### Indium-doped crystals: change in volume per atom and distance to the site's neighbours

The table lists change in volume per atom and distance to the site's neighbours for 10 indium-doped crystals. All values were calculated with MACE-MPA-0 in MACE.

```
crystal    crystal structure                      defect  change in volume (%)  mean distance to neighbours (Å)
Mg2SiSnN4                I-4  In-doped, cell of 32 atoms                   3.9                            2.143
Ti3GeC2             P6_3/mmc  In-doped, cell of 48 atoms                   1.1                            2.974
Mg2Zn5O7                 R3m  In-doped, cell of 42 atoms                   1.8                            2.095
ZrSiO4                I4_1/a  In-doped, cell of 60 atoms                   2.7                            2.041
Cu2ZnSnS4              I-42m  In-doped, cell of 32 atoms                   1.9                            2.518
Ag6SnSb                 Pmm2  In-doped, cell of 32 atoms                  -0.3                            3.011
AuPdSn8                 C222  In-doped, cell of 30 atoms                  -0.2                            3.000
AlCuHg2S4                I-4  In-doped, cell of 40 atoms                   0.1                            2.557
Au4SnBi                   R3  In-doped, cell of 24 atoms                  -1.4                            3.347
MgZnO2                  C2/m  In-doped, cell of 24 atoms                   3.6                            2.208
```

Where the distance to the site's neighbours is larger, the change in volume per atom is usually smaller. Against this trend, the change in volume per atom of In-doped Mg2SiSnN4 (3.9 %) is larger than that of In-doped ZrSiO4 (2.7 %), even though the distance to the site's neighbours of In-doped Mg2SiSnN4 (2.143 Å) is larger than that of In-doped ZrSiO4 (2.041 Å). A further exception is found for In-doped MgZnO2 and In-doped Mg2Zn5O7: In-doped MgZnO2 has the larger distance to the site's neighbours (2.208 Å against 2.095 Å), yet its change in volume per atom is larger than that of In-doped Mg2Zn5O7 (3.6 % against 1.8 %). Averaged over the 3 crystals that contain oxygen, the distance to the site's neighbours is 2.115 Å. Over the remaining crystals it is 2.793 Å.